Each of the 13 crystals of space group R-3 below appears with its volume per atom and effective electron mass, computed with PBE in CP2K 2026.2.

| crystal | volume per atom (Å³) | electron mass (mₑ) |
|---|---|---|
| Na2MoSnO6 | 12.3 | 0.553 |
| CaMgC2O6 | 11.2 | 1.826 |
| CaTiO3 | 12.5 | 2.791 |
| La4Hf3O12 | 13.8 | 1.273 |
| La2FeBiO6 | 15.1 | 0.872 |
| YScB2O6 | 11.2 | 1.798 |
| ZrTiZn2O6 | 11.4 | 3.160 |
| La4Ti3O12 | 12.6 | 1.671 |
| AgNbO3 | 14.0 | 1.900 |
| La4Zr3O12 | 14.1 | 1.364 |
| HfAg2MoO6 | 12.5 | 0.476 |
| NaTaO3 | 13.3 | 1.994 |
| MgSnO3 | 12.0 | 0.258 |

No clear connection between effective electron mass and volume per atom appears in these data. Down one group of the periodic table, the volume per atom does not change in one direction throughout: La4Ti3O12 12.6 Å³, La4Zr3O12 14.1 Å³, La4Hf3O12 13.8 Å³.